## Computed volume per atom, lattice parameter b and density of crystals of space group P2/m

For 6 crystals of space group P2/m, the volume per atom, lattice parameter b and density given here were computed with r2SCAN+D4, using VASP.

| crystal | volume per atom (Å³) | b (Å) | density (g/cm³) |
|---|---|---|---|
| GaInAg2O4 | 13.24 | 3.1210 | 7.276 |
| GaInCu2O4 | 12.22 | 3.1231 | 6.382 |
| CaCdBr4 | 31.02 | 4.1121 | 4.212 |
| Bi4Te4SeS | 32.70 | 4.2817 | 7.401 |
| BiSbTe3 | 34.24 | 4.3394 | 6.922 |
| CaCdI4 | 38.87 | 4.3657 | 4.700 |

On the whole, the volume per atom follows the lattice parameter b. Where the lattice parameter b is larger, the volume per atom is usually larger too. Among the crystals that break the pattern are GaInCu2O4 and GaInAg2O4, where a larger lattice parameter b for GaInCu2O4 (3.1231 Å against 3.1210 Å) goes with a smaller volume per atom (12.22 Å³ against 13.24 Å³).